### Density of states near the Fermi level and work function of films that contain silicon, calculated values

The table lists the density of states near the Fermi level and work function of 11 films that contain silicon, calculated with r2SCAN in GPAW. The calculations start from structures previously relaxed with PBEsol.

```json
[
  {"crystal": "LiZrSiAs(100)", "crystal structure": "P4/nmm", "film": "7.3 Å", "DOS within 0.2 eV of the Fermi level (states/eV per atom)": 0.4, "work function (eV)": 3.96},
  {"crystal": "TaIrSi(010)", "crystal structure": "Pnma", "film": "7.6 Å", "DOS within 0.2 eV of the Fermi level (states/eV per atom)": 0.6, "work function (eV)": 4.92},
  {"crystal": "TiSiGe(100)", "crystal structure": "C2/m", "film": "20.6 Å", "DOS within 0.2 eV of the Fermi level (states/eV per atom)": 0.3, "work function (eV)": 4.19},
  {"crystal": "VCo2NiSi2(010)", "crystal structure": "P2_1/m", "film": "5.3 Å", "DOS within 0.2 eV of the Fermi level (states/eV per atom)": 0.9, "work function (eV)": 4.87},
  {"crystal": "WMoSi4(100)", "crystal structure": "Cmmm", "film": "4.5 Å", "DOS within 0.2 eV of the Fermi level (states/eV per atom)": 0.6, "work function (eV)": 4.21},
  {"crystal": "HfTiSi2(010)", "crystal structure": "P2_1/m", "film": "9.2 Å", "DOS within 0.2 eV of the Fermi level (states/eV per atom)": 0.4, "work function (eV)": 3.74},
  {"crystal": "TiTaSi4(010)", "crystal structure": "P2/c", "film": "8.6 Å", "DOS within 0.2 eV of the Fermi level (states/eV per atom)": 0.6, "work function (eV)": 4.17},
  {"crystal": "SiC3N4(010)", "crystal structure": "–", "film": "11 Å, Si at the surface", "DOS within 0.2 eV of the Fermi level (states/eV per atom)": 0.2, "work function (eV)": 5.37},
  {"crystal": "WSiGe(100)", "crystal structure": "C2/m", "film": "8.0 Å", "DOS within 0.2 eV of the Fermi level (states/eV per atom)": 0.5, "work function (eV)": 4.60},
  {"crystal": "PdPtSiGe(100)", "crystal structure": "Pmn2_1", "film": "7.1 Å", "DOS within 0.2 eV of the Fermi level (states/eV per atom)": 0.4, "work function (eV)": 4.75},
  {"crystal": "Si3C(11-20)", "crystal structure": "P3m1", "film": "10.1 Å", "DOS within 0.2 eV of the Fermi level (states/eV per atom)": 0.1, "work function (eV)": 4.67}
]
```

The density of states near the Fermi level and the work function show no clear relation in this set. Of the crystals in the table, VCo2NiSi2(010) has the highest density of states near the Fermi level (0.9 states/eV per atom) and Si3C(11-20) the lowest density of states near the Fermi level (0.1 states/eV per atom).